### Band gaps of crystals that contain arsenic

I used VASP 6.6.1 with PBE0 to calculate the band gaps of 8 crystals that contain arsenic, and the table lists the results. All structures had first been relaxed using PBEsol. The column of mean atomic masses is derived from the formulas alone.

```
crystal   structure  mean atomic mass (u)  band gap (eV)
In4As3P          Pc                    89            1.3
Al2BiAs        P3m1                    84            0.9
AlIn3As4      P-43m                    84            1.6
Ga3SbAsP       P3m1                    73            1.1
Al6As5P        P3m1                    47            2.8
Cd2As2O7       C2/m                    44            4.2
Al2AsP         P3m1                    40            3.1
Al4AsP3         R3m                    34            2.7
```

Of the crystals in the table, Cd2As2O7 has the largest band gap (4.2 eV) and Al2BiAs the smallest (0.9 eV). A higher mean atomic mass usually goes with a smaller band gap in this table. Cd2As2O7 does not fit this tendency: its mean atomic mass is higher than that of Al4AsP3 (44 u against 34 u), yet its band gap is larger (4.2 eV against 2.7 eV).